For 13 crystals that contain sodium, we calculated mean nearest-neighbour distance and formation energy with r2SCAN in the unnamed code. The results are in the table.

```
crystal     structure  mean nearest-neighbour distance (Å)  formation energy (eV/atom)
NaCu4Sb2         R-3m                               2.6475                     −0.1233
Na2MnN2         P-3m1                               2.1374                     −0.1960
NaLaHf2O6      P4/mmm                               2.2003                     −3.4886
NaVS2           P-3m1                               2.5597                     −1.3286
Ba2NaReO6       Fm-3m                               2.1281                     −2.5476
NaNbO3            R3c                               1.9870                     −2.7419
NaLiTa2O6         R32                               2.0188                     −2.8910
NaGa2CuTe4      I-42m                               2.6557                     −0.4504
NaZnP          P4/nmm                               2.6468                     −0.5287
NaSrLaTeO6      F-43m                               2.1150                     −2.4155
NaNb2O5          Cmmm                               2.0758                     −2.7091
NaGaTe2         I-42d                               2.7476                     −0.7205
BaNaTiBiO6      F-43m                               2.1542                     −2.2721
```

- In mean nearest-neighbour distance, NaNbO3 sits at the bottom with 1.9870 Å. NaGaTe2 sits at the top with 2.7476 Å.
- In most cases, the crystal with the larger mean nearest-neighbour distance also has the higher formation energy.
- The trend fails for NaLaHf2O6 and NaSrLaTeO6. NaLaHf2O6 has the larger mean nearest-neighbour distance of the two, 2.2003 Å against 2.1150 Å. Still, its formation energy is lower, at −3.4886 eV/atom against −2.4155 eV/atom.

Calculations like these cannot tell whether each crystal can be made. Some of them exist only on paper.